Volume per atom, minimum direct gap and density of crystals of space group P-6m2

This record gives calculated volume per atom, minimum direct gap and density for 10 crystals of space group P-6m2. The calculations were run in VASP 6.6.1 with r2SCAN+D4.

| crystal | volume per atom (Å³) | minimum direct gap (eV) | density (g/cm³) |
|---|---|---|---|
| InTe | 36.3 | 0.8 | 5.5 |
| InSe | 29.8 | 0.8 | 5.4 |
| GaBAsN | 16.2 | 1.0 | 4.4 |
| CsCdCO3F | 15.7 | 2.1 | 4.9 |
| Al2AgAuO4 | 11.0 | 2.2 | 8.0 |
| Al2CuAgO4 | 10.4 | 2.4 | 5.8 |
| Al2SeS | 23.4 | 2.7 | 2.9 |
| NaCdCO3F | 13.0 | 2.9 | 3.9 |
| AlB3N4 | 10.7 | 3.1 | 2.2 |
| LiAl2AgO4 | 10.3 | 3.6 | 4.7 |

Al2CuAgO4 (10.4 Å³) and LiAl2AgO4 (10.3 Å³) were nearly equal in volume per atom. The minimum direct gap, however, was 2.4 eV for Al2CuAgO4 and 3.6 eV for LiAl2AgO4. As a rule, where the volume per atom was larger, the minimum direct gap was smaller.

The trend did not hold for Al2SeS compared with CsCdCO3F. Although Al2SeS had the larger volume per atom (23.4 Å³ versus 15.7 Å³), its minimum direct gap (2.7 eV) was larger than that of CsCdCO3F (2.1 eV). The tendency also failed for NaCdCO3F compared with Al2CuAgO4. The volume per atom was larger for NaCdCO3F, at 13.0 Å³ against 10.4 Å³ for Al2CuAgO4, and yet the minimum direct gap of NaCdCO3F, at 2.9 eV, was larger than the 2.4 eV of Al2CuAgO4. Averaged over the 5 crystals that contain aluminium, the minimum direct gap was 2.8 eV. For the rest it was 1.5 eV.